This table collects calculated band gap and mean nearest-neighbour distance for 15 sheets that contain antimony. The calculations used PBEsol and were carried out in GPAW 26.7.0.

| crystal | band gap (eV) | mean nearest-neighbour distance (Å) |
|---|---|---|
| BiSbSeS2 | 0.76 | 2.747 |
| Bi2Sb2Te4SeS | 0.80 | 2.917 |
| InSb3Se6 | 0.52 | 2.756 |
| SnBiSbS4 | 0.56 | 2.754 |
| BiSbAs2Te3Se3 | 0.62 | 2.739 |
| Ge2Sb2Te | 0.00 | 2.641 |
| Bi2Sb2Te3Se3 | 0.70 | 2.911 |
| TaSbSe4 | 0.00 | 2.602 |
| Bi3Sb3TeSe3S5 | 0.68 | 2.763 |
| Bi3SbS6 | 0.79 | 2.707 |
| GaSb3Te2Se2S2 | 0.18 | 2.675 |
| Bi3Sb3Te5Se3S | 0.73 | 2.903 |
| Ta2BiSbSe8 | 0.00 | 2.617 |
| Bi3SbAs2Te6Se3 | 0.50 | 2.848 |
| Cd2SbPO6 | 0.50 | 1.856 |

The largest and smallest values of mean nearest-neighbour distance are found for Bi2Sb2Te4SeS (2.917 Å) and Cd2SbPO6 (1.856 Å) respectively. There is a positive tendency: where the band gap is larger, the mean nearest-neighbour distance is usually larger. The tendency does not hold for Bi3SbS6 and Bi3SbAs2Te6Se3. Although Bi3SbS6 has a larger band gap (0.79 eV against 0.50 eV), its mean nearest-neighbour distance is smaller (2.707 Å against 2.848 Å).